### Calculated maximum atomic spin moment and gap between filled and empty levels for point defects in crystals that contain oxygen

Calculations with LDA+U in SIESTA 5.4.2 gave the maximum atomic spin moment and gap between filled and empty levels of the 11 point defects in crystals that contain oxygen listed here. Structural relaxation had been done earlier with PBEsol, and those structures were used as input.

```
crystal    crystal structure                                     defect  max. spin moment of an atom (μB)  gap between filled and empty levels (eV)
ScAlO3                   R3m                 Ti-doped, cell of 35 atoms                               0.9                                     1.782
Hf2SiGeO8                I-4                  V-doped, cell of 24 atoms                               1.1                                     1.772
NaMgVO4                 Cmcm         V-on-Mg antisite, cell of 28 atoms                               2.4                                     0.986
TiO2                      C2                  N-doped, cell of 24 atoms                               0.8                                     0.154
Na2Mn3O7                 P-1                  N-doped, cell of 24 atoms                               3.0                                     0.127
V2Mn2O7                 C2/m  O vacancy (3-fold site), cell of 32 atoms                               4.4                                     0.025
MgZnO2                  P3m1                 Cu-doped, cell of 32 atoms                               0.5                                     0.000
VCr2O6              P4_2/mnm                 Bi-doped, cell of 36 atoms                               2.6                                     0.000
SrTiO3                I4/mcm                                   16.7% Br                               0.5                                     0.000
CuRhO2                  R-3m                 Mn-doped, cell of 28 atoms                               4.0                                     0.000
AlInCu2O4               R-3m               In vacancy, cell of 31 atoms                               0.2                                     0.000
```

In these results, maximum atomic spin moment and gap between filled and empty levels did not appear to be related in any clear way.